## Calculated electron affinity and band gap of films that contain boron

In this section we turn to 17 films that contain boron, whose electron affinity and band gap were calculated with PBE using GPAW 26.7.0 and are set out in the table below. The geometries on which these values rest were obtained earlier by relaxation with PBEsol.

| crystal | crystal structure | film | electron affinity (eV) | band gap (eV) |
|---|---|---|---|---|
| VBS4(100) | I-4 | 5.1 Å | 5.396 | 0.471 |
| BC2N(110) | P222_1 | 12.8 Å | 5.157 | 0.346 |
| BAs(110) | zinc blende | 10.1 Å | 4.752 | 0.379 |
| B2SbAs(11-20) | R3m | 8.9 Å | 4.604 | 0.260 |
| B3AsP2(110) | – | 10 Å, As at the surface | 4.502 | 0.533 |
| B3PN2(11-20) | P3m1 | 6.9 Å | 4.443 | 0.253 |
| B2PN(11-20) | P3m1 | 5.8 Å | 4.411 | 0.866 |
| InBP2(11-20) | R3m | 7.3 Å | 4.281 | 0.599 |
| GaCu2BS4(100) | I-4 | 12.7 Å | 4.258 | 1.207 |
| AlB3As2P2(010) | Cm | 3.4 Å | 4.120 | 1.352 |
| Ga2BN3(10-10) | – | 8 Å, B at the surface | 3.843 | 2.143 |
| GaBSbN(11-20) | P3m1 | 3.4 Å | 3.041 | 1.510 |
| AlGaB2N4(010) | Cm | 5.7 Å | 2.861 | 2.491 |
| BN(11-20) | wurtzite | 12.7 Å | 2.669 | 4.017 |
| AlBN2(11-20) | R3m | 8.5 Å | 2.555 | 2.444 |
| Sc2Al3B5N10(11-20) | – | 7 Å, Sc at the surface | 1.375 | 1.878 |
| LiBeBO3(010) | P-1 | 11.9 Å | 1.054 | 4.614 |

The largest band gap in the table belongs to LiBeBO3(010) and the smallest to B3PN2(11-20), the two values being 4.614 eV and 0.253 eV. The electron affinity broadly moves against the band gap, so that crystals whose band gap is larger tend to have an electron affinity that is smaller. The tendency does not hold everywhere. Compared with B3PN2(11-20), VBS4(100) has the larger band gap (0.471 eV against 0.253 eV) but an electron affinity that is larger, 5.396 eV against 4.443 eV.